Computed surface energy, work function, mean nearest-neighbour distance and density of states near the Fermi level of films that contain tungsten

I ran PBEsol calculations in Quantum ESPRESSO for 13 films that contain tungsten, and the table collects the resulting surface energy, work function, mean nearest-neighbour distance and density of states near the Fermi level.

```
crystal        crystal structure    film  surface energy (J/m²)  work function (eV)  mean nearest-neighbour distance (Å)  DOS within 0.2 eV of the Fermi level (states/eV per atom)
TiW4(010)                   Fmmm   6.7 Å                   3.36                 4.9                                2.681                                                      1.084
WMo6(11-20)                  R-3  11.7 Å                   3.34                 4.3                                2.610                                                      0.725
Nb2W3(110)                  C2/m   4.3 Å                   3.31                 4.4                                2.506                                                      1.034
TiW2(11-20)            CdI2 type   6.7 Å                   3.01                 4.8                                2.654                                                      1.146
Ta2W(010)                   Fmmm   4.6 Å                   2.92                 4.7                                2.680                                                      1.270
HfCoW(110)                  Fmmm   8.5 Å                   2.79                 4.3                                2.494                                                      1.029
W6C5(110)                   C2/m   4.4 Å                   2.76                 4.3                                2.016                                                      0.546
WMoSi4(100)                 C2/m  15.6 Å                   2.73                 4.5                                2.559                                                      0.303
W2MoSi6(001)                Fmmm   6.8 Å                   2.56                 4.4                                2.536                                                      0.690
TiWAsP(010)                 Imm2   9.9 Å                   2.37                 4.6                                2.441                                                      0.507
WMoO4(100)                  Cmmm   7.0 Å                   1.55                 5.6                                1.920                                                      0.476
ZrWN2(11-20)               P-6m2   7.3 Å                   1.15                 2.9                                2.078                                                      0.284
HfTiW2O8(010)               Cmmm   6.9 Å                   0.98                 5.1                                1.937                                                      0.568
```

The mean nearest-neighbour distance and the surface energy broadly move together here. A larger mean nearest-neighbour distance usually means a higher surface energy, though not in every case. Ta2W(010) goes against this. Its mean nearest-neighbour distance is larger than that of WMo6(11-20) (2.680 Å against 2.610 Å), yet its surface energy is lower (2.92 J/m² against 3.34 J/m²). Looking at the mean nearest-neighbour distance, the range runs from 1.920 Å for WMoO4(100) up to 2.681 Å for TiW4(010).